Using GPAW at the PBE0@PBE level, we computed the band gaps of 9 crystals that contain oxygen. The table collects these results. We did not relax the structures again, since they had already been relaxed with PBE+D3(BJ). The mean atomic mass in the table is not a result of the calculations. It follows from the formula alone.

```
crystal          mean atomic mass (u)  band gap (eV)
SnPbO2 (P4mm)                   89.48           1.72
ZnSn3O4 (P4mm)                  60.69           2.16
MgSn3O4 (Cm)                    55.55           2.50
BiIO (P4/nmm)                  117.29           3.06
AgAsH4O4 (P2/m)                 25.08           3.13
LiIO4 (I4_1/a)                  32.97           4.38
LuAlO3 (P3m1)                   49.99           5.71
Al2AsPO8 (P222)                 23.99           6.15
AlOF (Pmmn)                     20.66           8.12
```

The band gap ranges from 1.72 eV for SnPbO2 to 8.12 eV for AlOF. In most cases, the crystal with the higher mean atomic mass has the smaller band gap.

Compare BiIO with ZnSn3O4. Although BiIO has the higher mean atomic mass of the two (117.29 u against 60.69 u), its band gap of 3.06 eV is larger than the 2.16 eV of ZnSn3O4. One more exception: the mean atomic mass is higher for LuAlO3 (49.99 u) than for AgAsH4O4 (25.08 u), but the band gap of LuAlO3, 5.71 eV, is larger than the 3.13 eV found for AgAsH4O4. Among the crystals that contain aluminium, 3 in number, the band gap averages 6.66 eV. The other crystals average 2.83 eV.